Results for crystals of three elements: formation energy, density and volume per atom

For this sheet I ran r2SCAN calculations in VASP 6.6.1 on 10 crystals of three elements. The table gives the resulting formation energy, density and volume per atom. I obtained the mean atomic mass from the formula of each crystal, not from the calculations.

```
crystal,structure,formation energy (eV/atom),density (g/cm³),volume per atom (Å³),mean atomic mass (u)
AlGa2N3,Cm,-1.0115,5.2,11.08,34.74
TiAlN,I-4m2,-0.8864,4.2,11.82,29.62
NaAu3S2,C2/m,-0.3125,8.0,23.31,113.00
Cd3Se2S,R3,-0.7631,5.3,27.73,87.87
Zn6Te5Se,Cmmm,-0.2635,6.7,23.06,92.44
HfWO4,Pc,-2.7849,10.8,10.92,71.05
NbCuO3,C2/m,-2.1945,4.9,13.73,40.89
ZrRuSi,Pnma,-0.9895,7.6,16.13,73.46
Ti2SiGe3,C222_1,-0.4183,6.2,15.37,56.95
GaInS2,P4/mmm,-0.4703,5.1,20.26,62.17
```

I find the largest volume per atom for Cd3Se2S (27.73 Å³) and the smallest for HfWO4 (10.92 Å³). In most cases, the crystal with the larger volume per atom also has the higher formation energy. Not every pair follows this. For Cd3Se2S the volume per atom is 27.73 Å³ and for Zn6Te5Se it is 23.06 Å³, so Cd3Se2S has the larger volume per atom, yet the formation energy of Cd3Se2S, −0.7631 eV/atom, is lower than that of Zn6Te5Se, −0.2635 eV/atom.